Point defects in crystals that contain oxygen: maximum gap near the Fermi level and distance to the site's neighbours

Here, 7 point defects in crystals that contain oxygen are listed with their maximum gap near the Fermi level and distance to the site's neighbours. Each value was computed with PBEsol in VASP 6.6.1.

<table>
<tr><th>crystal</th><th>crystal structure</th><th>defect</th><th>max. gap near the Fermi level (eV)</th><th>mean distance to neighbours (Å)</th></tr>
<tr><td>NaLiTaNbO6</td><td>R3</td><td>Mg-doped, cell of 40 atoms</td><td>2.88</td><td>2.16</td></tr>
<tr><td>Ba2Zr7O16</td><td>R-3</td><td>Hf-doped, cell of 25 atoms</td><td>3.79</td><td>2.09</td></tr>
<tr><td>NaSn2BiO6</td><td>R3</td><td>Sb-doped, cell of 30 atoms</td><td>1.41</td><td>2.07</td></tr>
<tr><td>Si3GeO8</td><td>Cmmm</td><td>F-doped, cell of 24 atoms</td><td>2.73</td><td>2.00</td></tr>
<tr><td>KNbO3</td><td>R3m</td><td>Ta-doped, cell of 35 atoms</td><td>2.08</td><td>1.93</td></tr>
<tr><td>VPbO3</td><td>P4mm</td><td>H-doped, cell of 30 atoms</td><td>1.30</td><td>1.79</td></tr>
<tr><td>ZnBe3O4</td><td>I-42m</td><td>B-doped, +0.5% biaxial strain in the (001) plane, cell of 40 atoms</td><td>4.22</td><td>1.51</td></tr>
</table>

The table spans values of the distance to the site's neighbours from 1.51 Å to 2.16 Å. The top value is found for Mg-doped NaLiTaNbO6. The bottom value is found for B-doped ZnBe3O4. In this table, the distance to the site's neighbours and the maximum gap near the Fermi level are not clearly related. A similar distance to the site's neighbours does not mean a similar maximum gap near the Fermi level. Hf-doped Ba2Zr7O16 and Sb-doped NaSn2BiO6 show this with a distance to the site's neighbours of 2.09 Å and 2.07 Å, but a maximum gap near the Fermi level of 3.79 eV and 1.41 eV.